### Table of mean nearest-neighbour distance and surface energy for films with (100) faces

Listed below are 9 films with (100) faces with their mean nearest-neighbour distance and surface energy. All values were calculated with MEAM in LAMMPS.

| crystal | crystal structure | film | mean nearest-neighbour distance (Å) | surface energy (J/m²) |
|---|---|---|---|---|
| Al2CoNi(100) | Pmma | 6.1 Å | 2.416 | 1.69 |
| AlCo2Ni(100) | I4/mmm | 3.6 Å | 2.418 | 2.13 |
| Fe3Co2Ni(100) | Cmmm | 7.6 Å | 2.435 | 2.23 |
| Ni6Pt(100) | C2/m | 10.0 Å | 2.491 | 1.75 |
| Co2Pd(100) | Immm | 6.5 Å | 2.534 | 2.20 |
| Ni3Pd(100) | Pmmn | 6.3 Å | 2.535 | 1.49 |
| NiPd(100) | C2/m | 12.8 Å | 2.571 | 1.47 |
| Li2Mg(100) | Cmcm | 9.8 Å | 2.814 | 0.51 |
| CaMg(100) | Cmmm | 7.8 Å | 3.319 | 0.63 |

Of all crystals listed, Fe3Co2Ni(100) has the highest surface energy, at 2.23 J/m², and Li2Mg(100) the lowest, at 0.51 J/m². A tendency can be seen for the surface energy to be lower where the mean nearest-neighbour distance is larger. This does not hold for Co2Pd(100) and Al2CoNi(100). The mean nearest-neighbour distance of Co2Pd(100) is larger (2.534 Å against 2.416 Å), but its surface energy is higher, at 2.20 J/m² against 1.69 J/m². A mean surface energy of 2.06 J/m² is found for the 4 crystals that contain cobalt, compared with 1.17 J/m² for the rest. A clear difference in surface energy (2.20 J/m² against 1.49 J/m²) is found between Co2Pd(100) and Ni3Pd(100), even though their mean nearest-neighbour distances (2.534 Å and 2.535 Å) are close.